Tabulated basal-plane Drude plasma energy, formation energy and basal-plane product of resistivity and mean free path for crystals of two elements

Here we turn to 7 crystals of two elements. Their basal-plane Drude plasma energy, formation energy and basal-plane product of resistivity and mean free path, as listed in the table, come from calculations with PBEsol performed in Quantum ESPRESSO. As for the mean atomic mass, it follows from the formula alone and is not a product of the calculations.

| crystal | basal-plane Drude plasma energy (eV) | formation energy (eV/atom) | basal-plane product of resistivity and mean free path (×10⁻¹⁶ Ω m²) | mean atomic mass (u) |
|---|---|---|---|---|
| Ag2Sn (R-3m) | 8.36 | 0.0415 | 8.921 | 111.5 |
| AlRe2 (I4/mmm) | 5.13 | -0.2434 | 11.081 | 133.1 |
| Li3Al2 (R-3m) | 5.46 | -0.1869 | 15.478 | 15.0 |
| CdAg2 (R-3m) | 7.90 | -0.0270 | 10.420 | 109.4 |
| Li3Ga2 (R-3m) | 5.89 | -0.3390 | 14.047 | 32.1 |
| NiCu2 (I4/mmm) | 6.48 | 0.0171 | 6.127 | 61.9 |
| Li3In2 (R-3m) | 5.79 | -0.3333 | 14.887 | 50.1 |

The highest basal-plane Drude plasma energy in the table, 8.36 eV, belongs to Ag2Sn, whereas AlRe2 has the lowest, 5.13 eV. The table shows a general tendency for the basal-plane product of resistivity and mean free path to decrease with increasing basal-plane Drude plasma energy, even if individual crystals depart from it. A comparison of Li3In2 with AlRe2 runs the other way. With 5.79 eV against 5.13 eV, the basal-plane Drude plasma energy of Li3In2 is higher, while its basal-plane product of resistivity and mean free path, 14.887 ×10⁻¹⁶ Ω m² against 11.081 ×10⁻¹⁶ Ω m², is larger.